# A table of maximum shift of a host atom, defect formation energy and outward shift of the neighbours for niobium vacancies

I calculated the maximum shift of a host atom, defect formation energy and outward shift of the neighbours of 12 niobium vacancies with PET-OMat-S, using UPET, and the values are collected below.

| crystal | crystal structure | defect | max. shift of a host atom (Å) | defect formation energy (eV) | mean outward shift of neighbours (Å) |
|---|---|---|---|---|---|
| Ti3NbSi4 | Pmmm | Nb vacancy, cell of 31 atoms | 0.349 | 1.7 | −0.11 |
| Na2TaNbO6 | R3 | Nb vacancy, cell of 39 atoms | 0.339 | 16.0 | 0.26 |
| TaNbCN | P3m1 | Nb vacancy, cell of 35 atoms | 0.299 | 2.6 | 0.15 |
| TiNb3Co8 | P-4m2 | Nb vacancy (next to 12 Co and 4 Nb), cell of 23 atoms | 0.291 | 2.3 | −0.05 |
| HfNbO4 | P-42_1m | Nb vacancy, cell of 23 atoms | 0.281 | 4.2 | 0.18 |
| Nb5Ge3 | I4/mcm | Nb vacancy (4-fold site), cell of 31 atoms | 0.210 | 1.5 | −0.21 |
| Nb2VSi6 | C222 | Nb vacancy, cell of 35 atoms | 0.167 | 3.9 | −0.09 |
| TaNb3AsP3 | Pmm2 | Nb vacancy (next to 4 As and 2 P), cell of 31 atoms | 0.084 | 3.1 | −0.07 |
| Nb2AsC | P6_3/mmc | Nb vacancy, cell of 31 atoms | 0.083 | 3.2 | 0.01 |
| NbWSi4 | Cmmm | Nb vacancy, cell of 35 atoms | 0.074 | 4.0 | −0.04 |
| NbP | I4_1md | Nb vacancy, cell of 35 atoms | 0.057 | 3.7 | −0.03 |
| Nb7Ru | I4/mmm | Nb vacancy (site 1 of 3), cell of 31 atoms | 0.049 | 2.3 | −0.05 |

The highest defect formation energy I found is that of the Nb vacancy in Na2TaNbO6 (16.0 eV). The lowest defect formation energy is that of the Nb vacancy in Nb5Ge3 (1.5 eV). As a tendency, I see a larger outward shift of the neighbours in the crystals whose defect formation energy is higher.

One exception is the Nb vacancy in Nb2VSi6: its defect formation energy is higher than that of the Nb vacancy in TaNbCN (3.9 eV against 2.6 eV), yet its outward shift of the neighbours is smaller (−0.09 Å against 0.15 Å). For the 3 crystals that contain tantalum, the defect formation energy averages 7.2 eV, while the others average 3.0 eV. I treat the defects as neutral and give their energies for exchange of atoms with the pure elements.